## Mean nearest-neighbour distance and formation energy of crystals that contain magnesium

Below are mean nearest-neighbour distance and formation energy for 9 crystals that contain magnesium. These are calculated values, obtained with PBE+D3 in SIESTA.

| crystal | structure | mean nearest-neighbour distance (Å) | formation energy (eV/atom) |
|---|---|---|---|
| MgHgCl4 | P-4m2 | 2.48 | -1.32 |
| Mg3SiSn2N6 | P31m | 1.93 | -0.67 |
| MgZnTe2 | P3m1 | 2.71 | -0.56 |
| Mg2SiO4 | Pnma | 1.78 | -2.97 |
| Mg2Cd3HgTe6 | C2 | 2.80 | -0.46 |
| Mg2HgS3 | P6_3mc | 2.47 | -1.23 |
| MgZnAsF | P-6m2 | 2.38 | -1.26 |
| Mg2SiO4 | spinel | 1.80 | -2.91 |
| CaMgF4 | Pmn2_1 | 2.13 | -3.81 |

The mean nearest-neighbour distance and the formation energy tend to increase together in this table. MgHgCl4 and Mg3SiSn2N6 go against this tendency. MgHgCl4 has the larger mean nearest-neighbour distance of the two (2.48 Å against 1.93 Å). Yet its formation energy is lower: -1.32 eV/atom against -0.67 eV/atom. The largest mean nearest-neighbour distance is found for Mg2Cd3HgTe6, with 2.80 Å. The smallest is found for Mg2SiO4 (Pnma), with 1.78 Å.